The table lists the change in volume per atom and distance to the site's neighbours of 13 germanium-doped crystals, as calculated with CHGNet 0.3.0 in the chgnet package.

```
crystal     crystal structure                                                                defect  change in volume (%)  mean distance to neighbours (Å)
AlGa2Sb2P                P3m1                                            Ge-doped, cell of 24 atoms                  -1.8                             2.50
Sc3InN4                P4/mmm                                            Ge-doped, cell of 32 atoms                  -1.2                             2.13
GaP                  wurtzite                                            Ge-doped, cell of 36 atoms                   0.0                             2.38
AlAs                 wurtzite                                            Ge-doped, cell of 48 atoms                   0.1                             2.49
NiCu2                fluorite                                            Ge-doped, cell of 24 atoms                   0.1                             2.29
YAl2InN4                 P3m1    Ge-doped, +3% biaxial strain in the (0001) plane, cell of 32 atoms                   0.1                             1.99
ScGaIn2O6                  R3                                            Ge-doped, cell of 40 atoms                   0.2                             1.96
GaInCu2Te4                I-4                                            Ge-doped, cell of 32 atoms                   0.3                             2.73
Al3Ga2InN6               P3m1                                            Ge-doped, cell of 36 atoms                   0.7                             1.93
Al2AsP                    R3m  Ge-doped, +1.2% biaxial strain in the (0001) plane, cell of 28 atoms                   0.7                             2.50
LaNbSi2O8               I-4m2                                            Ge-doped, cell of 48 atoms                   1.0                             1.75
B2SbAs                    R3m                                            Ge-doped, cell of 32 atoms                   3.6                             2.51
GaN                     I-4m2   Ge-doped, −2.4% biaxial strain in the (001) plane, cell of 32 atoms                   3.9                             2.33
```

Between change in volume per atom and distance to the site's neighbours, no clear connection can be made out for these crystals. The change in volume per atom of Ge-doped GaN, 3.9 %, is the largest value in the table. At the other end, -1.8 % is obtained for Ge-doped AlGa2Sb2P.